Calculations with r2SCAN+SOC in the unnamed plane-wave code give the minimum direct gap, density and volume per atom of 9 crystals of two elements, collected in the table below. The column for mean atomic mass is the exception here: it is read off the formula, not computed.

| crystal | minimum direct gap (eV) | density (g/cm³) | mean atomic mass (u) | volume per atom (Å³) |
|---|---|---|---|---|
| CdTe (zinc blende) | 0.90 | 5.7 | 120 | 35.253 |
| AlN (wurtzite) | 4.88 | 3.3 | 20 | 10.404 |
| Lu2O3 (R3m) | 3.10 | 9.3 | 80 | 14.143 |
| HfO2 (I4/m) | 4.91 | 8.2 | 70 | 14.184 |
| BiO2 (C2/c) | 1.74 | 9.3 | 80 | 14.339 |
| HfO2 (Pnma) | 3.93 | 11.8 | 70 | 9.894 |
| InP (zinc blende) | 1.01 | 4.7 | 73 | 25.735 |
| FeS2 (Pnnm) | 1.63 | 4.9 | 40 | 13.480 |
| Si3P4 (P6_3/m) | 0.20 | 2.3 | 30 | 21.495 |

Looking at minimum direct gap alone, HfO2 (I4/m) leads with 4.91 eV, and Si3P4 trails with 0.20 eV. As a rule, the volume per atom falls as the minimum direct gap rises in this table. The tendency has exceptions, among them HfO2 (I4/m) and HfO2 (Pnma). Although the minimum direct gap of HfO2 (I4/m) is larger, at 4.91 eV against 3.93 eV, its volume per atom is larger: 14.184 Å³ against 9.894 Å³. On average, the minimum direct gap comes to 3.42 eV for the 4 crystals that contain oxygen, and to 1.72 eV for the rest.